Each row gives one of 16 crystals that contain cadmium. The columns hold the band gap and formation energy, as calculated with PBE in VASP. The band gaps here come from PBE. Such values are usually smaller than measured ones.

<table>
<tr><th>crystal</th><th>structure</th><th>band gap (eV)</th><th>formation energy (eV/atom)</th></tr>
<tr><td>Al3CdNi12</td><td>P4/mmm</td><td>0.000</td><td>-0.288</td></tr>
<tr><td>ZnBeCdTe3</td><td>P3m1</td><td>1.060</td><td>-0.361</td></tr>
<tr><td>Rb2Cd8AsP5</td><td>P2/m</td><td>0.000</td><td>-0.209</td></tr>
<tr><td>InCd2AgSe4</td><td>Cm</td><td>0.000</td><td>-0.507</td></tr>
<tr><td>CaAlCdSi2</td><td>P3m1</td><td>0.000</td><td>-0.120</td></tr>
<tr><td>BaCd2AsP</td><td>P4mm</td><td>0.345</td><td>-0.505</td></tr>
<tr><td>Cd2CuAuPb2</td><td>F222</td><td>0.000</td><td>0.006</td></tr>
<tr><td>Mg3CdCu4O8</td><td>Amm2</td><td>0.000</td><td>-1.361</td></tr>
<tr><td>Cd2Hg2TeSeS2</td><td>Pm</td><td>0.000</td><td>-0.352</td></tr>
<tr><td>In2CdSe4</td><td>I-4m2</td><td>0.000</td><td>-0.374</td></tr>
<tr><td>Cd2Pt10AsP</td><td>I4/mmm</td><td>0.000</td><td>-0.285</td></tr>
<tr><td>Cd4SiGeO8</td><td>I-4</td><td>1.399</td><td>-1.584</td></tr>
<tr><td>Zn2Cd6Se5S3</td><td>Cm</td><td>0.707</td><td>-0.637</td></tr>
<tr><td>Cd4Cu7Ag</td><td>Amm2</td><td>0.000</td><td>0.027</td></tr>
<tr><td>AlIn3Cd2O8</td><td>R-3m</td><td>1.073</td><td>-1.674</td></tr>
<tr><td>Cd6AgAu</td><td>R-3m</td><td>0.000</td><td>-0.016</td></tr>
</table>

Where the band gap is larger, the formation energy is mostly lower. ZnBeCdTe3 has a larger band gap than Mg3CdCu4O8, at 1.060 eV against 0.000 eV. Yet its formation energy is higher, at -0.361 eV/atom against -1.361 eV/atom. The 3 crystals that contain oxygen have a mean formation energy of -1.540 eV/atom. The others have a mean of -0.279 eV/atom.